**Crystals that contain indium: Fermi velocity and density of states near the Fermi level**

The 17 crystals that contain indium in this table are compared by Fermi velocity and density of states near the Fermi level. The calculations used LDA and were run in GPAW 26.7.0. Before these calculations, the structures had been relaxed with a different method, PBE. The mean atomic mass is obtained from the formula alone and is not an outcome of the calculations.

<table>
<tr><th>crystal</th><th>mean atomic mass (u)</th><th>mean Fermi velocity (×10⁵ m/s)</th><th>DOS within 0.2 eV of the Fermi level (states/eV per atom)</th></tr>
<tr><td>AlInSbN (P3m1)</td><td>69.4</td><td>4.294</td><td>0.23</td></tr>
<tr><td>In2AuSn (P-3m1)</td><td>136.3</td><td>9.038</td><td>0.46</td></tr>
<tr><td>InAu (CsCl type)</td><td>155.9</td><td>11.309</td><td>0.40</td></tr>
<tr><td>ZnInNiP (P3m1)</td><td>67.5</td><td>6.959</td><td>0.41</td></tr>
<tr><td>ZnInNiSn (P3m1)</td><td>89.4</td><td>7.780</td><td>0.47</td></tr>
<tr><td>ZnInNiSb (P3m1)</td><td>90.2</td><td>7.632</td><td>0.40</td></tr>
<tr><td>InSb (C2/m)</td><td>118.3</td><td>10.083</td><td>0.58</td></tr>
<tr><td>InCuAu2 (P4/mmm)</td><td>143.1</td><td>11.422</td><td>0.30</td></tr>
<tr><td>AlIn (Cmmm)</td><td>70.9</td><td>14.542</td><td>0.41</td></tr>
<tr><td>InNi (CsCl type)</td><td>86.8</td><td>7.412</td><td>0.48</td></tr>
<tr><td>InAg3 (P-6m2)</td><td>109.6</td><td>11.185</td><td>0.27</td></tr>
<tr><td>InNiCuPd (F-43m)</td><td>85.9</td><td>5.998</td><td>0.54</td></tr>
<tr><td>TiAlInCu (P4mm)</td><td>63.3</td><td>3.201</td><td>0.58</td></tr>
<tr><td>InP (NiAs type)</td><td>72.9</td><td>6.809</td><td>0.39</td></tr>
<tr><td>NaIn (Fd-3m)</td><td>68.9</td><td>7.286</td><td>0.27</td></tr>
<tr><td>InAgAu2 (P-6m2)</td><td>154.2</td><td>10.362</td><td>0.26</td></tr>
<tr><td>In2Au (antifluorite)</td><td>142.2</td><td>11.680</td><td>0.35</td></tr>
</table>

As a rule, a higher mean atomic mass goes with a higher Fermi velocity, though not in every case. In2AuSn and AlIn run against this tendency. Although the mean atomic mass of In2AuSn is higher, 136.3 u as against 70.9 u, its Fermi velocity (9.038 ×10⁵ m/s) is lower than that of AlIn (14.542 ×10⁵ m/s). The Fermi velocity ranges from 3.201 ×10⁵ m/s for TiAlInCu to 14.542 ×10⁵ m/s for AlIn.